This table lists the effective hole mass, effective electron mass and band gap of 13 crystals that contain phosphorus, calculated with PBEsol in GPAW. The crystal structures were relaxed with r2SCAN before these calculations. The mean atomic mass isn't a calculated result. It follows directly from the formula. PBEsol usually underestimates band gaps compared with measurements.

```
crystal        structure  hole mass (mₑ)  electron mass (mₑ)  band gap (eV)  mean atomic mass (u)
Al4Sb2AsP             Pm           0.209               0.128          0.392                    57
AlGa2In2P5          C222           0.209               0.116          1.281                    55
AlIn3P4               Pm           0.216               0.097          1.060                    62
Ga3As2P               Cc           0.123               0.054          0.899                    65
ZnGeAsP       I2_12_12_1           0.121               0.058          0.754                    61
Cd2SiSnP4            I-4           0.257               0.101          1.094                    62
Sn3P4              P-43m           0.401               0.323          0.851                    69
GaInP2            Pmn2_1           0.168               0.074          0.947                    62
ZnGeP2             I-42d           0.184               0.348          1.112                    50
CaMgSi2P4            I-4           0.459               0.296          1.212                    31
Al2Ga2SbAs2P        Aem2           0.163               0.146          0.679                    62
CaSiP2             I-42d           0.392               0.510          1.272                    33
Lu2BeP2S           P-6m2           0.376               0.549          0.799                    75
```

Lu2BeP2S comes out on top for effective electron mass with 0.549 mₑ, while Ga3As2P sits at the bottom with 0.054 mₑ. The effective electron mass and the effective hole mass mostly move together, so a larger effective electron mass usually means a larger effective hole mass. Not every pair fits. The effective electron mass of ZnGeP2 is larger than that of Cd2SiSnP4 (0.348 mₑ against 0.101 mₑ), and still the effective hole mass of ZnGeP2 is smaller (0.184 mₑ against 0.257 mₑ). Al2Ga2SbAs2P and AlIn3P4 also go against the trend. Al2Ga2SbAs2P has the larger effective electron mass (0.146 mₑ against 0.097 mₑ), yet its effective hole mass is smaller (0.163 mₑ against 0.216 mₑ). The 4 crystals that contain arsenic have a mean effective electron mass of 0.097 mₑ, the others one of 0.268 mₑ.